## Films with (110) faces: calculated surface energy and mean nearest-neighbour distance

The surface energy and mean nearest-neighbour distance of 21 films with (110) faces were calculated with PET-OMat-S, using UPET, and are collected in the table.

```
crystal          crystal structure    film  surface energy (J/m²)  mean nearest-neighbour distance (Å)
Ti2RuRe(110)               Heusler   6.6 Å                   2.71                                 2.64
Ta(110)                        bcc  11.6 Å                   2.22                                 2.80
Al2RhOs(110)               Heusler   8.4 Å                   2.18                                 2.57
AlCo(110)                CsCl type  10.0 Å                   2.09                                 2.44
HfTiNi2Sn2(110)             Pmn2_1   7.6 Å                   1.92                                 2.51
TiMo(110)                CsCl type   8.8 Å                   1.90                                 2.65
NiCu(110)                CsCl type   7.9 Å                   1.82                                 2.44
TiAlCoRh(110)                 P4mm   4.2 Å                   1.76                                 2.45
WSiGe(110)                    I4mm  13.9 Å                   1.69                                 2.59
ZrTiSi2Ge2(110)               F222   8.8 Å                   1.68                                 2.58
TaNbC2(110)                 P4/mmm   4.4 Å                   1.40                                 2.17
HfTiCN(110)                 P4/mmm   8.9 Å                   1.31                                 2.15
YSb(110)                 rock salt   8.7 Å                   0.99                                 3.04
Au(110)                        fcc   4.3 Å                   0.92                                 2.83
Sc3AlInN5(110)                I4mm   6.7 Å                   0.91                                 2.12
Ta5As4(110)                   I4/m  13.8 Å                   0.87                                 2.64
Al2AgPd(110)               Heusler   6.6 Å                   0.75                                 2.68
SiSe2(110)                   I-42d   6.0 Å                   0.44                                 2.21
In(110)                     I4/mmm  17.1 Å                   0.29                                 3.31
InAgSe2(110)                 I-42d   6.4 Å                   0.26                                 2.58
Pb3TeSe2(110)               I4/mmm   9.3 Å                   0.18                                 3.06
```

The mean nearest-neighbour distance ranges from 2.12 Å for Sc3AlInN5(110) to 3.31 Å for In(110). The surface energy shows no systematic dependence on the mean nearest-neighbour distance among these crystals.